## Calculated change in volume per atom, distance to the site's neighbours and substitution energy for antimony-doped crystals

Here are change in volume per atom, distance to the site's neighbours and substitution energy for 14 antimony-doped crystals. All values come from PET-OMAD-S calculations run in UPET.

| crystal | crystal structure | defect | change in volume (%) | mean distance to neighbours (Å) | substitution energy (eV) |
|---|---|---|---|---|---|
| Sc5Pb3 | P6_3/mcm | Sb-doped, cell of 32 atoms | -0.60 | 3.136 | -1.000 |
| Ge | P4_32_12 | Sb-doped, cell of 24 atoms | 1.79 | 2.689 | 0.349 |
| Ge4Sn | R3m | Sb-doped, cell of 30 atoms | 0.49 | 2.646 | 0.377 |
| HgS | P6_3mc | Sb-doped, cell of 36 atoms | 1.17 | 2.640 | 0.708 |
| Mg2Si2AsP3 | C2 | Sb-doped, cell of 64 atoms | 0.73 | 2.633 | 0.741 |
| SiGe | Pmm2 | Sb-doped, cell of 24 atoms | 2.27 | 2.603 | 0.824 |
| Pb2SeS | R-3m | Sb-doped, +1.5% biaxial strain in the (0001) plane, cell of 28 atoms | -0.87 | 2.853 | 0.968 |
| HfSnTe2S2 | Imma | Sb-doped, cell of 24 atoms | -1.14 | 2.951 | 1.201 |
| CdTe | zinc blende | Sb-doped, cell of 32 atoms | -0.10 | 2.726 | 1.257 |
| Mg3Ag2Te4 | P-43m | Sb-doped, cell of 36 atoms | 0.00 | 2.746 | 1.592 |
| Co3NiSi8 | Pm-3m | Sb-doped, cell of 24 atoms | 3.44 | 2.408 | 1.801 |
| Pt2Si | P31m | Sb-doped, cell of 27 atoms | 2.98 | 2.643 | 2.193 |
| NiMoP | P-62m | Sb-doped, cell of 27 atoms | 3.35 | 2.389 | 2.981 |
| Si3Ge3N8 | R-3m | Sb-doped, cell of 28 atoms | 4.40 | 2.050 | 5.250 |

Change in volume per atom and distance to the site's neighbours tend to move in opposite directions here: where the change in volume per atom is larger, the distance to the site's neighbours is mostly smaller. Not every pair follows it. For Sb-doped Ge the change in volume per atom is 1.79 % and for Sb-doped Mg2Si2AsP3 it is 0.73 %, but the distance to the site's neighbours of Sb-doped Ge (2.689 Å) is larger than that of Sb-doped Mg2Si2AsP3 (2.633 Å). Defect energies are for neutral defects, with atoms exchanged with the pure elements.